## Calculated effective electron mass and minimum direct gap of crystals that contain oxygen

The table below lists the effective electron mass and minimum direct gap of 11 crystals that contain oxygen, as calculated with LAK in VASP. All structures used here had been relaxed beforehand, with PBE. It should be kept in mind that the mean atomic mass depends only on the formula and is not a computed result.

| crystal | structure | electron mass (mₑ) | minimum direct gap (eV) | mean atomic mass (u) |
|---|---|---|---|---|
| KScTi2O6 | Amm2 | 4.05 | 3.76 | 28 |
| Ti2SnPb3O9 | Pm | 1.54 | 2.66 | 65 |
| ZrHfTi2O8 | Imm2 | 1.41 | 3.01 | 41 |
| LaYSc2O6 | R32 | 0.94 | 4.71 | 41 |
| TaSbO5 | I4mm | 0.88 | 2.37 | 55 |
| Ba3Ti2SnO9 | P4/mmm | 0.74 | 2.48 | 51 |
| AlInCu2O4 | P2/m | 0.56 | 1.51 | 42 |
| SiGeSnO6 | P2 | 0.46 | 3.35 | 35 |
| LaAl2BiO6 | R32 | 0.36 | 3.45 | 50 |
| AlGaO3 | R3 | 0.34 | 4.70 | 29 |
| Cd4SiSnO8 | F-43m | 0.23 | 1.16 | 52 |

If the crystals are compared pairwise, the one with the larger minimum direct gap mostly has the lower mean atomic mass. If Ti2SnPb3O9 is compared with AlInCu2O4, the tendency is seen to be reversed. The minimum direct gap of Ti2SnPb3O9 (2.66 eV) is larger than that of AlInCu2O4 (1.51 eV), whereas its mean atomic mass (65 u) is higher than that of AlInCu2O4 (42 u). Of the crystals listed, LaYSc2O6 has the largest minimum direct gap (4.71 eV), while Cd4SiSnO8 has the smallest minimum direct gap (1.16 eV).